The table below lists the effective electron mass and minimum direct gap of 16 crystals of space group Imm2, as calculated with r2SCAN in VASP. All structures had first been relaxed with PBE, and the calculations were then done on them.

| crystal | electron mass (mₑ) | minimum direct gap (eV) |
|---|---|---|
| AlInCu2O4 | 0.54 | 1.301 |
| BaSrZr2O6 | 0.67 | 4.050 |
| AlGaInP3 | 0.17 | 1.776 |
| YSc2In2N5 | 0.32 | 1.403 |
| BaSrHf2O6 | 0.60 | 4.443 |
| Ga3In2AsP4 | 0.08 | 1.088 |
| Al6InAs6P | 0.37 | 1.638 |
| B3PN2 | 0.33 | 0.969 |
| BaZrAl2O6 | 1.54 | 3.771 |
| SrHfAl2O6 | 1.21 | 4.521 |
| Si4GeSn | 0.28 | 0.508 |
| Al2GaSb3 | 0.16 | 1.152 |
| Zn4HgTeSe4 | 0.09 | 0.802 |
| ScAlInN3 | 0.56 | 2.394 |
| BaHfAl2O6 | 1.53 | 4.392 |
| Al3SbAs2 | 0.34 | 1.434 |

The effective electron mass ranges from 0.08 mₑ for Ga3In2AsP4 to 1.54 mₑ for BaZrAl2O6. There is a tendency for effective electron mass and minimum direct gap to go together: a larger effective electron mass generally comes with a larger minimum direct gap. Not every pair fits, however. For AlInCu2O4 and AlGaInP3 the effective electron mass is 0.54 mₑ and 0.17 mₑ, and the minimum direct gap is 1.301 eV and 1.776 eV, so the larger effective electron mass here goes with the smaller minimum direct gap. Likewise, BaZrAl2O6 and BaSrHf2O6 do not follow the pattern. The effective electron mass of BaZrAl2O6 is larger than that of BaSrHf2O6 (1.54 mₑ and 0.60 mₑ respectively), whereas its minimum direct gap is smaller (3.771 eV against 4.443 eV). Dividing the table into the 6 crystals that contain oxygen and those that do not gives mean effective electron mass values of 1.02 mₑ and 0.27 mₑ respectively.

The calculations leave open whether each of these crystals can be made, and some of them have so far existed only on paper.